**Maximum atomic spin moment, Fermi velocity and density of states near the Fermi level across crystals of two elements**

For 10 crystals of two elements, maximum atomic spin moment, Fermi velocity and density of states near the Fermi level were calculated with PBEsol using CP2K. The results are tabulated below. The underlying structures come from a prior relaxation with PBE.

```
crystal,structure,max. spin moment of an atom (μB),mean Fermi velocity (×10⁵ m/s),DOS within 0.2 eV of the Fermi level (states/eV per atom)
CrSi2,fluorite,3.03,5.7,0.54
CoPd,P-3m1,0.02,1.5,3.19
NiPd,WC type,0.88,2.0,2.00
FeRu,R-3m,2.36,3.9,1.17
Co2Pd,CdI2 type,1.84,3.7,0.88
TaMn,Cmmm,0.00,3.5,1.13
AlCo,WC type,0.74,4.6,0.61
Ni3Pd,R-3m,0.00,1.7,2.94
Ti3Ag,Cu3Au type,0.00,1.6,1.84
MnPt3,Cu3Au type,4.12,4.2,0.80
```

Where the maximum atomic spin moment is larger, the Fermi velocity is mostly higher as well. One exception is CoPd compared with TaMn: its maximum atomic spin moment is larger (0.02 μB against 0.00 μB), but its Fermi velocity is lower (1.5 ×10⁵ m/s against 3.5 ×10⁵ m/s).